With EAM in LAMMPS, we calculate the surface energy and mean nearest-neighbour distance of 7 films that contain tantalum and list them below.

| crystal | crystal structure | film | surface energy (J/m²) | mean nearest-neighbour distance (Å) |
|---|---|---|---|---|
| TaW(110) | Cmme | 7.9 Å | 2.6 | 2.70 |
| TaWMo2(010) | Cmm2 | 4.6 Å | 2.2 | 2.71 |
| TaCo3(111) | Cu3Au type | 6.3 Å | 2.1 | 2.55 |
| TiTa2W3(100) | P2/m | 11.2 Å | 2.8 | 2.71 |
| Ta5CoMo4(110) | P4/mmm | 4.5 Å | 2.1 | 2.68 |
| TiTaAl8(110) | P2/m | 10.2 Å | 1.1 | 2.76 |
| Ta4W(100) | I4/m | 10.9 Å | 2.4 | 2.78 |

We find the largest mean nearest-neighbour distance for Ta4W(100), at 2.78 Å, and the smallest mean nearest-neighbour distance for TaCo3(111), at 2.55 Å. Here the surface energy gives no clear guide to the mean nearest-neighbour distance.